For 6 films that contain fluorine, the band gap and mean nearest-neighbour distance were calculated with AM05, using SIESTA, and are collected in the table.

| crystal | crystal structure | film | band gap (eV) | mean nearest-neighbour distance (Å) |
|---|---|---|---|---|
| SrZnNF(100) | P4/nmm | 3.7 Å | 1.2 | 2.20 |
| Cd2NF(11-20) | R-3m | 6.9 Å | 0.0 | 2.27 |
| ZrNF(110) | half-Heusler | 7.3 Å | 3.2 | 2.09 |
| BaIF(100) | P4/nmm | 6.9 Å | 3.7 | 2.89 |
| MgF2(110) | rutile | 16.4 Å | 5.7 | 1.99 |
| PbF2(001) | Pnma | 7.8 Å | 4.4 | 2.40 |

In these data, the mean nearest-neighbour distance gives no clear indication of the band gap. The mean nearest-neighbour distance is largest for BaIF(100) and smallest for MgF2(110), with values of 2.89 Å and 1.99 Å respectively.